**Data for crystals that contain gadolinium: formation energy, net spin moment per atom and volume per atom**

The table lists the formation energy, net spin moment per atom and volume per atom of 11 crystals that contain gadolinium, calculated with PBE+U in VASP. The mean atomic mass is not a calculated result. It follows from the chemical formula.

| crystal | structure | formation energy (eV/atom) | net moment per atom (μB) | volume per atom (Å³) | mean atomic mass (u) |
|---|---|---|---|---|---|
| Gd2TiS3O2 | Pbam | -2.704 | 0.0 | 21.50 | 61 |
| Gd6CdSi2Te14 | P3 | -1.192 | 0.0 | 31.00 | 126 |
| EuGd4Si2Ge | I4/mcm | -0.597 | 4.7 | 26.06 | 114 |
| Gd3Au6Si2Sn3 | Pmmn | -0.530 | 0.0 | 21.43 | 148 |
| Gd3MnB7 | Cmcm | -0.513 | 1.9 | 11.82 | 55 |
| Gd2Ga9Ru3 | Cmcm | -0.509 | 0.0 | 17.20 | 89 |
| GdNi6As4 | P-6m2 | -0.463 | 0.6 | 14.07 | 74 |
| GdPt3Ru3As4 | P-6m2 | -0.395 | 0.0 | 16.55 | 122 |
| Gd2Ni14Sn3 | R3m | -0.256 | 0.7 | 14.18 | 79 |
| Gd2AlCu9 | Cmmm | -0.229 | 0.0 | 15.60 | 76 |
| GdZn12Be | Fm-3c | -0.152 | 0.5 | 15.43 | 68 |

No crystal in the table exceeds Gd6CdSi2Te14 in volume per atom (31.00 Å³), and none falls below Gd3MnB7 (11.82 Å³). Crystals with a higher formation energy tend to have a smaller volume per atom. A deviation: Gd2AlCu9 has formation energy -0.229 eV/atom and volume per atom 15.60 Å³, while Gd3MnB7 has formation energy -0.513 eV/atom and volume per atom 11.82 Å³. Although the formation energy of Gd2AlCu9 is higher, its volume per atom is larger.